Young's modulus, volume per atom and bulk modulus of crystals of space group P2/m

For 20 crystals of space group P2/m, the Young's modulus, volume per atom and bulk modulus were calculated with PET-OMat-S using UPET. The values are given below.

```
crystal      Young's modulus (GPa)  volume per atom (Å³)  bulk modulus (GPa)
Ge4Te2SeS                     76.1                  24.2                  49
Ca3Mg3N4                     103.7                  16.2                  74
NiAu3Sn4                      59.1                  22.0                  78
Sc2InBN4                     122.5                  13.3                  97
Ti3NbAl6Ni2                  147.2                  15.0                 127
CoCu2Ag                      126.5                  13.2                 131
WMoTeO9                      257.2                  15.2                 152
Al5Ni2CuRu2                  220.1                  12.9                 163
Al2CoNi                      182.2                  11.8                 164
ReWMoO9                      261.4                  15.3                 165
MnNi2Pt3                     233.3                  13.3                 185
Sc6AlInN8                    314.5                  11.3                 193
ScAl2InN4                    323.2                  10.3                 198
W3MoSi8                      380.6                  13.7                 211
TiNb3O8                      265.6                  11.9                 222
ZrHfN2                       337.4                  11.9                 244
CrCoB8                       410.3                   7.3                 251
ZrNb2MoN4                    396.2                  11.2                 279
HfNb2MoN4                    408.5                  11.1                 290
ZrNbMo2N4                    437.4                  10.9                 291
```

The smallest volume per atom is obtained for CrCoB8 (7.3 Å³) and the largest volume per atom for Ge4Te2SeS (24.2 Å³). Where a crystal has a larger volume per atom than another, its bulk modulus is in most cases lower.

A counterexample is given by W3MoSi8 and Al2CoNi. Although W3MoSi8 has the larger volume per atom (13.7 Å³ against 11.8 Å³), a higher bulk modulus is obtained for it (211 GPa against 164 GPa). The same is seen when ReWMoO9 is compared with Sc2InBN4. Although the volume per atom of ReWMoO9 is larger (15.3 Å³ vs. 13.3 Å³), the bulk modulus of ReWMoO9 is higher, at 165 GPa compared with 97 GPa for Sc2InBN4. Similar volume per atom does not mean similar bulk modulus here: Sc6AlInN8 and HfNb2MoN4 are at 11.3 Å³ and 11.1 Å³ in volume per atom, but at 193 GPa and 290 GPa in bulk modulus.